For 12 crystals that contain arsenic, the table gives minimum direct gaps. Everything in it was computed with G0W0@LDA in ABINIT. The atomic positions and cells were relaxed with PBEsol first, and the calculations here were run on those structures. The values for mean atomic mass follow from the formula alone and weren't calculated.

| crystal | structure | mean atomic mass (u) | minimum direct gap (eV) |
|---|---|---|---|
| Ga2AsP | P-4m2 | 61.34 | 1.60 |
| KSr2AsI2 | P-6m2 | 90.51 | 1.59 |
| NaSr2AsI2 | P-6m2 | 87.83 | 1.42 |
| Al2GaSb2As | Cm | 73.69 | 1.38 |
| RbSr2AsI2 | P-6m2 | 98.24 | 1.35 |
| Al3SbAs2 | P3m1 | 58.76 | 1.17 |
| CsSr2AsI2 | P-6m2 | 106.15 | 1.05 |
| Na2MgZnAs2 | P-4m2 | 47.58 | 1.03 |
| GaAs | zinc blende | 72.32 | 0.99 |
| Al2InSb2As | Cm | 81.20 | 0.98 |
| BaLiAs | P-6m2 | 73.06 | 0.79 |
| Al3Sb2As | P3m1 | 66.56 | 0.77 |

Comparing the mean atomic mass with the minimum direct gap across the table, there is no clear pattern. Look at NaSr2AsI2 1.42 eV, KSr2AsI2 1.59 eV, RbSr2AsI2 1.35 eV, CsSr2AsI2 1.05 eV: one element changes down a group, but there is no steady rise or fall in the minimum direct gap.